# Band gap and volume per atom of crystals that contain lithium

This table holds band gap and volume per atom for 8 crystals that contain lithium, all calculated in Quantum ESPRESSO at the PBEsol level.

| crystal | structure | band gap (eV) | volume per atom (Å³) |
|---|---|---|---|
| Li2Mg2CO | R3m | 0.00 | 11.3 |
| Na4Li8HgPb3 | Pm-3m | 0.00 | 20.9 |
| Li2GaPd | F-43m | 0.00 | 13.6 |
| CaLi | CsCl type | 0.00 | 30.6 |
| LiNb2InN4 | I-4m2 | 0.00 | 10.5 |
| Li2CuSb | Heusler | 0.00 | 15.1 |
| Li2Sn | antifluorite | 0.00 | 22.5 |
| LiAu2N | P4/mmm | 0.00 | 17.2 |

In this set, volume per atom does not follow band gap in any clear way. Volume per atom ranges from 10.5 Å³ for LiNb2InN4 to 30.6 Å³ for CaLi.

PBEsol tends to give band gaps below the measured values. Not all of these crystals are known to be makeable. Some are purely hypothetical, and these calculations cannot tell which can be made.